Calculations with PET-MAD-S 1.6 in UPET were carried out for 21 crystals that contain indium. The table gives the resulting density and minimum optical phonon frequency. Unlike the other columns, the mean atomic mass is not obtained from the calculations but from the composition.

```json
[
  {"crystal": "Al3In2P4N", "structure": "R3m", "density (g/cm³)": 3.66, "min. optical phonon at Γ (cm⁻¹)": 41.47, "mean atomic mass (u)": 44.8},
  {"crystal": "YInB2N4", "structure": "P2/m", "density (g/cm³)": 4.39, "min. optical phonon at Γ (cm⁻¹)": 86.49, "mean atomic mass (u)": 35.2},
  {"crystal": "In2BrF", "structure": "P4/mmm", "density (g/cm³)": 4.57, "min. optical phonon at Γ (cm⁻¹)": -152.57, "mean atomic mass (u)": 82.1},
  {"crystal": "Al2GaIn2As5", "structure": "Cm", "density (g/cm³)": 4.85, "min. optical phonon at Γ (cm⁻¹)": 53.64, "mean atomic mass (u)": 72.8},
  {"crystal": "GaInAsP", "structure": "P-4m2", "density (g/cm³)": 4.98, "min. optical phonon at Γ (cm⁻¹)": 51.81, "mean atomic mass (u)": 72.6},
  {"crystal": "GaIn3SbP3", "structure": "Pmm2", "density (g/cm³)": 4.99, "min. optical phonon at Γ (cm⁻¹)": 49.72, "mean atomic mass (u)": 78.6},
  {"crystal": "GaInSbP", "structure": "R3m", "density (g/cm³)": 5.12, "min. optical phonon at Γ (cm⁻¹)": 51.52, "mean atomic mass (u)": 84.3},
  {"crystal": "In6Sb5As", "structure": "Cm", "density (g/cm³)": 5.62, "min. optical phonon at Γ (cm⁻¹)": 36.80, "mean atomic mass (u)": 114.4},
  {"crystal": "InCuSe2", "structure": "Pmn2_1", "density (g/cm³)": 5.67, "min. optical phonon at Γ (cm⁻¹)": 42.04, "mean atomic mass (u)": 84.1},
  {"crystal": "AlInAu2S4", "structure": "P222_1", "density (g/cm³)": 6.08, "min. optical phonon at Γ (cm⁻¹)": -41.37, "mean atomic mass (u)": 83.0},
  {"crystal": "GaIn3As2N2", "structure": "Pmm2", "density (g/cm³)": 6.13, "min. optical phonon at Γ (cm⁻¹)": 49.40, "mean atomic mass (u)": 74.0},
  {"crystal": "In2AsN", "structure": "P3m1", "density (g/cm³)": 6.17, "min. optical phonon at Γ (cm⁻¹)": 34.43, "mean atomic mass (u)": 79.6},
  {"crystal": "GaIn5As3N3", "structure": "Cm", "density (g/cm³)": 6.19, "min. optical phonon at Γ (cm⁻¹)": 53.90, "mean atomic mass (u)": 75.9},
  {"crystal": "InBSbN", "structure": "P3m1", "density (g/cm³)": 6.24, "min. optical phonon at Γ (cm⁻¹)": 73.59, "mean atomic mass (u)": 65.3},
  {"crystal": "Ga4InBi3P2", "structure": "R3m", "density (g/cm³)": 6.36, "min. optical phonon at Γ (cm⁻¹)": 28.61, "mean atomic mass (u)": 108.3},
  {"crystal": "Li4InAuSn2", "structure": "R-3m", "density (g/cm³)": 6.67, "min. optical phonon at Γ (cm⁻¹)": 35.59, "mean atomic mass (u)": 72.1},
  {"crystal": "YScIn2N4", "structure": "Pmmm", "density (g/cm³)": 6.78, "min. optical phonon at Γ (cm⁻¹)": 113.89, "mean atomic mass (u)": 52.4},
  {"crystal": "Li2In3Sn2Pb", "structure": "Pmmm", "density (g/cm³)": 6.87, "min. optical phonon at Γ (cm⁻¹)": 32.09, "mean atomic mass (u)": 100.4},
  {"crystal": "Sc2GaIn3N6", "structure": "Cm", "density (g/cm³)": 7.00, "min. optical phonon at Γ (cm⁻¹)": -115.38, "mean atomic mass (u)": 49.0},
  {"crystal": "VInPb2O6", "structure": "P4/mmm", "density (g/cm³)": 8.62, "min. optical phonon at Γ (cm⁻¹)": -468.12, "mean atomic mass (u)": 67.6},
  {"crystal": "InAgAuSn", "structure": "P3m1", "density (g/cm³)": 9.77, "min. optical phonon at Γ (cm⁻¹)": 66.65, "mean atomic mass (u)": 134.6}
]
```

For these crystals, knowing the mean atomic mass gives little indication of the minimum optical phonon frequency.

Any negative frequency in the phonon table corresponds to an imaginary frequency and signals that the structure, as currently arranged, is not stable.